This entry gives ionisation energy, band gap and electron affinity for 6 films with (110) faces. The values come from WC calculations in GPAW 26.7.0. Structures were relaxed with HSE06 before these calculations.

```
crystal       crystal structure    film  ionisation energy (eV)  band gap (eV)  electron affinity (eV)
SiN2(110)                  Pa-3   9.4 Å                     5.5           0.73                    4.78
AlInP2(110)               I-42d   4.0 Å                     5.7           2.09                    3.60
GaAlAs2(110)              I-42d   6.0 Å                     5.2           0.32                    4.92
SrGeF6(110)               Fm-3m   8.9 Å                     7.4           4.35                    3.06
Ga2GeTe(110)              I-42d   8.4 Å                     4.6           0.67                    3.91
ZnBeTe2(110)              I-42d  10.3 Å                     5.3           1.98                    3.28
```

The ionisation energy follows the band gap in most cases. A larger band gap tends to mean a higher ionisation energy. An example that breaks the trend is Ga2GeTe(110), whose band gap of 0.67 eV is larger than the 0.32 eV of GaAlAs2(110), but whose ionisation energy of 4.6 eV is lower than the 5.2 eV of GaAlAs2(110). Band gap ranges from 0.32 eV for GaAlAs2(110) to 4.35 eV for SrGeF6(110).